The table below lists the effective electron mass, mean nearest-neighbour distance, electronic permittivity and band gap of 7 crystals of space group Fm-3m, as calculated with r2SCAN in the unnamed code.

| crystal | electron mass (mₑ) | mean nearest-neighbour distance (Å) | electronic relative permittivity | band gap (eV) |
|---|---|---|---|---|
| K2AgSbCl6 | 0.36 | 2.860 | 4.0 | 1.58 |
| Cs3AlF6 | 0.44 | 2.217 | 2.2 | 7.39 |
| Ba2ZrTiO6 | 0.67 | 2.181 | 5.1 | 2.81 |
| Sr2ScNbO6 | 0.62 | 2.163 | 4.5 | 3.27 |
| K2TaNbO6 | 0.42 | 2.161 | 5.3 | 2.24 |
| Ca2ScTaO6 | 0.56 | 2.143 | 4.3 | 3.73 |
| SrMgTi2O6 | 0.61 | 2.089 | 5.6 | 2.37 |

Comparing the columns shows that a lower electronic permittivity mostly accompanies a larger mean nearest-neighbour distance, even if the pattern has exceptions. Not every pair fits the tendency. The mean nearest-neighbour distance of Ba2ZrTiO6 (2.181 Å) is larger than that of Ca2ScTaO6 (2.143 Å), but the electronic permittivity of Ba2ZrTiO6, 5.1, is higher than the 4.3 found for Ca2ScTaO6. The largest mean nearest-neighbour distance in this set belongs to K2AgSbCl6 (2.860 Å), and the smallest mean nearest-neighbour distance belongs to SrMgTi2O6 (2.089 Å). Calculations of this kind do not show whether all of these crystals can be made, and some of them exist only on paper.